Calculated minimum optical phonon frequency and density for crystals of space group P-3m1

Listed below are minimum optical phonon frequency and density of 16 crystals of space group P-3m1. All values were calculated with PBE using Quantum ESPRESSO.

| crystal | min. optical phonon at Γ (cm⁻¹) | density (g/cm³) |
|---|---|---|
| CaAl2Si2 | 119.41 | 2.4 |
| Na2LiFeF6 | -116.89 | 2.8 |
| K2PdC2 | 52.09 | 2.8 |
| CsKI2 | 42.23 | 3.3 |
| Rb2PdC2 | 37.91 | 3.7 |
| SrMg2As2 | 103.10 | 3.7 |
| Cs3BrCl2 | 46.31 | 3.9 |
| Sc2BN3 | -519.24 | 4.2 |
| Sc2GaInSe6 | 27.37 | 4.7 |
| ScGaCu2O4 | 51.74 | 5.2 |
| Y2O3 | 133.21 | 5.4 |
| AlGaIn2O4 | 42.55 | 6.4 |
| La2O3 | 98.54 | 6.5 |
| Ge2PbSe3 | -73.12 | 6.5 |
| LuF3 | 126.81 | 7.1 |
| LiAg2 | 52.85 | 7.3 |

Of all entries, LiAg2 has the highest density (7.3 g/cm³) and CaAl2Si2 the lowest (2.4 g/cm³). Knowing the minimum optical phonon frequency of a crystal here says little about its density. For the 4 crystals that contain oxygen, the density averages 5.9 g/cm³. The remaining crystals average 4.4 g/cm³. Where the phonon table shows a negative frequency, the frequency is imaginary and the structure is not stable in this form. Calculations of this kind do not establish that all of these crystals can be made. Some exist only on paper.